## Table of elastic constant C44 and formation energy for crystals that contain palladium

The table lists the elastic constant C44 and formation energy of 10 crystals that contain palladium, calculated with PBE in Quantum ESPRESSO.

\begin{tabular}{lrrr}
\hline
crystal & structure & C44 (GPa) & formation energy (eV/atom) \\
\hline
BePdF6 & R-3 & 52.9 & -1.8429 \\
MnFePd6 & Fm-3m & 93.1 & -0.1839 \\
PdCu3N & Pm-3m & 51.4 & 0.1110 \\
Au3Pd & Cu3Au type & 32.4 & -0.0747 \\
AuPdSn & I4/mmm & 15.1 & -0.3030 \\
Pd3Sn & Cu3Au type & 70.3 & -0.4886 \\
CaPdBr6 & R-3 & 12.4 & -0.9220 \\
AuPd3 & Cu3Au type & 70.6 & -0.0525 \\
Cu3Pd & Cu3Au type & 70.4 & -0.0999 \\
NiPd & P-3m1 & 41.5 & 0.0796 \\
\hline
\end{tabular}

Knowing the elastic constant C44 of a crystal in this table says little about its formation energy. Of all entries, MnFePd6 has the highest elastic constant C44, at 93.1 GPa, and CaPdBr6 the lowest, at 12.4 GPa.